**Outward shift of the neighbours and maximum shift of a host atom for a set of point defects in crystals that contain silver**

Below are 15 point defects in crystals that contain silver with their outward shift of the neighbours and maximum shift of a host atom. Each value was calculated in the unnamed plane-wave code with r2SCAN.

| crystal | crystal structure | defect | mean outward shift of neighbours (Å) | max. shift of a host atom (Å) |
|---|---|---|---|---|
| Ag3BiTe4 | C2/m | Bi-on-Ag antisite (site 2 of 2), cell of 24 atoms | 0.10 | 0.380 |
| BaLiAgGeSe4 | I-4 | Se-on-Ge antisite, cell of 32 atoms | 0.17 | 0.176 |
| Ta2AgSb3 | P-4m2 | Ag vacancy, cell of 23 atoms | −0.06 | 0.108 |
| Ag2F | CdI2 type | Ag vacancy, cell of 26 atoms | 0.06 | 0.075 |
| AlGaAg2Se4 | I-4 | Al-on-Ag antisite (site 2 of 2), cell of 40 atoms | 0.11 | 0.130 |
| BaTiAg2S4 | I222 | Ba vacancy, cell of 31 atoms | 0.08 | 0.278 |
| Li4CuAgBi2 | R3m | Cu vacancy, cell of 31 atoms | −0.10 | 0.475 |
| CuAgHgSnTe4 | I-4 | Hg vacancy, cell of 31 atoms | −0.23 | 0.241 |
| AgAuO | Cmme | Ag-on-Au antisite, cell of 24 atoms | 0.05 | 0.053 |
| Ag2GeO3 | Pmmn | O vacancy (next to 1 Ge), cell of 23 atoms | −0.27 | 0.765 |
| Ag3Au | I4/mmm | Ag vacancy (site 2 of 2), cell of 31 atoms | −0.04 | 0.057 |
| La5AgTe8 | I-4 | Ag-on-Te antisite (site 1 of 2), cell of 28 atoms | −0.15 | 1.333 |
| MgAg2GeTe4 | I-42m | Mg-on-Ge antisite, cell of 32 atoms | 0.13 | 0.208 |
| CuAgHgGeTe4 | I-4 | Ge-on-Ag antisite, cell of 32 atoms | 0.11 | 0.336 |
| GaAgO2 | P3m1 | Ag vacancy, cell of 35 atoms | −0.04 | 0.068 |

Knowing the maximum shift of a host atom of a crystal here does not help predict its outward shift of the neighbours. Among these crystals, the outward shift of the neighbours of the Se-on-Ge antisite in BaLiAgGeSe4 is largest, at 0.17 Å. The outward shift of the neighbours of the O vacancy in Ag2GeO3 is smallest, at −0.27 Å.